Calculated minimum direct gap and mean nearest-neighbour distance of crystals that contain selenium

The table below gives the minimum direct gap and mean nearest-neighbour distance of 16 crystals that contain selenium. All values come from r2SCAN+rVV10+SOC calculations carried out in the unnamed code.

```
crystal   structure  minimum direct gap (eV)  mean nearest-neighbour distance (Å)
Sn3TeSe5         R3                     0.73                               2.7326
MoSe2           R3m                     1.46                               2.5279
Zn4PbSe5        R3m                     1.23                               2.4864
Cd2TeSe       P-4m2                     0.70                               2.7006
MoSe2      P6_3/mmc                     1.44                               2.5278
WSe2       P6_3/mmc                     1.39                               2.5306
Cd2TeSe         R3m                     0.37                               2.6871
InSe       P6_3/mmc                     0.84                               2.6429
Ga3InSe4       P3m1                     1.11                               2.4968
Cd3Te2Se      I-4m2                     0.77                               2.7407
ZnPbTeSe        R3m                     0.90                               2.6837
WSeS          P-6m2                     1.38                               2.4598
Zn3Te2Se      I-4m2                     1.35                               2.5514
PbSe           Cmcm                     0.85                               2.7928
ZnSnSe2       P-6m2                     0.66                               2.5439
Cd2TeSe        P3m1                     0.39                               2.6886
```

Among these crystals, MoSe2 (R3m) has the largest minimum direct gap, 1.46 eV, and Cd2TeSe (R3m) the smallest, 0.37 eV. As a rule, though not without exception, the crystals with the larger minimum direct gap show the smaller mean nearest-neighbour distance.

PbSe and Cd2TeSe (R3m) depart from the trend. With a minimum direct gap of 0.85 eV, PbSe exceeds Cd2TeSe (R3m) (0.37 eV), yet the mean nearest-neighbour distance of PbSe, 2.7928 Å, is larger than that of Cd2TeSe (R3m), 2.6871 Å. The mean minimum direct gap is 0.56 eV among the 4 crystals that contain cadmium and 1.11 eV among the others.